## Crystals that contain tantalum: density, mean nearest-neighbour distance and formation energy

This table contains calculated values of density, mean nearest-neighbour distance and formation energy for 15 crystals that contain tantalum. All calculations were done in VASP 6.6.1 using PBEsol.

```
crystal              density (g/cm³)  mean nearest-neighbour distance (Å)  formation energy (eV/atom)
Ta2W3 (Fmmm)                   18.51                                 2.73                      -0.044
TaW7 (P2/m)                    19.15                                 2.73                      -0.046
TaNbGe (P3m1)                  10.81                                 2.62                       0.014
TaMo3As4 (P-6m2)                9.87                                 2.55                      -0.358
TaNbSe5 (Amm2)                  5.76                                 2.49                      -0.375
Ta2Nb3P5 (Immm)                 8.27                                 2.46                      -0.614
TaBe2 (cubic Laves)             9.73                                 2.42                      -0.187
Ta3AlC2 (P6_3/mmc)             12.58                                 2.29                      -0.635
Ta3VWC5 (Imm2)                 13.32                                 2.17                      -0.449
Ca2TiTaO6 (I4/m)                5.74                                 2.07                      -3.143
Ta3Nb2VN6 (P321)               10.90                                 2.03                      -1.338
TaNb3O8 (Cmmm)                  6.98                                 2.01                      -2.664
TaNb2WO8 (Pmmm)                 8.17                                 2.00                      -2.468
TaNbV2O8 (C222)                 5.81                                 1.97                      -2.602
NaTaGeO5 (C2/c)                 5.73                                 1.88                      -2.374
```

Of all crystals in the table, TaW7 has the highest density, at 19.15 g/cm³. NaTaGeO5 has the lowest, at 5.73 g/cm³. Crystals with a higher formation energy mostly also have a higher density. This does not hold for TaNbSe5 and Ta3Nb2VN6: TaNbSe5 has the higher formation energy of the two, -0.375 eV/atom compared with -1.338 eV/atom, while its density of 5.76 g/cm³ is lower than the 10.90 g/cm³ of Ta3Nb2VN6.